Table lists 7 crystals of three elements with density of states near the Fermi level and Fermi velocity, calculated with LDA in Elk. Relaxation was done separately, with PBE. The mean atomic mass needs no calculation and is given from the formula.

```
crystal            DOS within 0.2 eV of the Fermi level (states/eV per atom)  mean Fermi velocity (×10⁵ m/s)  mean atomic mass (u)
TiNbN2 (P-6m2)                                                           0.5                             3.6                 42.20
ZrNbN2 (P-6m2)                                                           0.4                             4.2                 53.04
RuMoN2 (P3m1)                                                            0.8                             2.1                 56.26
LiGa2Pd (Heusler)                                                        0.3                            10.0                 63.20
ZrTiGe2 (P-6m2)                                                          0.2                             3.7                 71.09
HfNbN2 (P-6m2)                                                           0.3                             4.6                 74.85
Li2CdPb (Heusler)                                                        0.3                            10.5                 83.37
```

In most rows a higher Fermi velocity goes with a higher mean atomic mass. TiNbN2 and RuMoN2 go against the trend. Fermi velocity: 3.6 ×10⁵ m/s and 2.1 ×10⁵ m/s. Mean atomic mass: 42.20 u and 56.26 u, so the mean atomic mass of TiNbN2 is lower. 4 crystals contain nitrogen. Their mean Fermi velocity is 3.6 ×10⁵ m/s, against 8.1 ×10⁵ m/s for the rest.